Calculated formation energy, lattice parameter a and lattice parameter b of crystals of space group Pmma that contain palladium

The formation energy, lattice parameter a and lattice parameter b of 6 crystals of space group Pmma that contain palladium were calculated with MACE-MPA-0, using MACE, and are collected in the table. The mean atomic mass needs no calculation beyond the formula itself.

```
crystal    formation energy (eV/atom)   a (Å)  mean atomic mass (u)   b (Å)
PdPt3SiGe                      -0.417  5.5852                 132.1  3.8722
Ni3PdSiGe                      -0.387  5.0027                  63.9  3.6844
InPd2Sb                        -0.465  5.6575                 112.4  4.1157
TiPd                           -0.549  4.5914                  77.1  2.7585
PdIr3SiGe                      -0.213  5.4997                 130.6  3.8561
Co3PdSiGe                      -0.245  4.9543                  64.0  3.6897
```

The lattice parameter b and the lattice parameter a tend to rise together. Compare Co3PdSiGe with Ni3PdSiGe: the lattice parameter b is 3.6897 Å and 3.6844 Å respectively, so Co3PdSiGe has the larger lattice parameter b, yet its lattice parameter a is smaller (4.9543 Å against 5.0027 Å).